For 15 crystals that contain sulfur, we calculated the band gaps with LDA, using FLEUR, and the results are collected in the table below. All structures had previously been relaxed with r2SCAN+D3(BJ), a different method from the one used for the properties. No calculation is needed for the mean atomic mass, which follows from the formula of each crystal. Measured band gaps are usually larger than those obtained with LDA.

```
crystal,structure,mean atomic mass (u),band gap (eV)
ZrS2,R-3m,52,0.819
Pt4Te5S3,P3m1,126,0.000
TaNbTe2SeS,P3m1,107,0.000
Bi3Sb3Se4S2,P3m1,114,0.000
HfWSeS3,P3m1,90,0.000
Sn3Se2S4,C2/m,71,0.684
In4Se3S,P-3m1,91,0.258
ZrHfS4,P2/m,66,0.762
ZrSn3Se3S5,P1,70,0.342
TaMoS4,P-6m2,68,0.000
HgPbS2,R3m,118,0.284
MoS2,P6_3/mmc,53,0.803
WMoS4,P-6m2,68,0.840
SF6,Im-3m,21,6.162
ZrS2,CdI2 type,52,0.740
```

As a rule, though not without exceptions, a higher mean atomic mass goes along with a smaller band gap in this set. An exception is HgPbS2: its mean atomic mass is higher than that of HfWSeS3 (118 u against 90 u), yet its band gap is larger (0.284 eV against 0.000 eV).